Table of volume per atom, Poisson's ratio and elastic constant C44, calculated with PBEsol in the unnamed plane-wave code, covering 8 crystals that contain platinum.

| crystal | structure | volume per atom (Å³) | Poisson's ratio | C44 (GPa) |
|---|---|---|---|---|
| PtSe | P4_2/mmc | 21.30 | 0.41 | 17.6 |
| PtRhMo6 | Pm-3 | 15.08 | 0.34 | 68.2 |
| TiAlPt2 | P4mm | 15.43 | 0.38 | 71.0 |
| Ta3Pt | Pm-3n | 16.93 | 0.32 | 73.4 |
| NbAl5Pt2 | I4/mmm | 15.19 | 0.30 | 87.3 |
| TiAlCuPt | F-43m | 14.11 | 0.39 | 98.8 |
| TaAlPt2 | P4/mmm | 15.06 | 0.37 | 131.5 |
| PtRu5 | R32 | 13.57 | 0.27 | 149.8 |

Range of elastic constant C44: from 17.6 GPa for PtSe up to 149.8 GPa for PtRu5. In crystals whose volume per atom is larger, the elastic constant C44 is mostly lower. Against the trend, Ta3Pt has an elastic constant C44 of 73.4 GPa, higher than the 68.2 GPa of PtRhMo6, even though its volume per atom of 16.93 Å³ is larger than the 15.08 Å³ of PtRhMo6.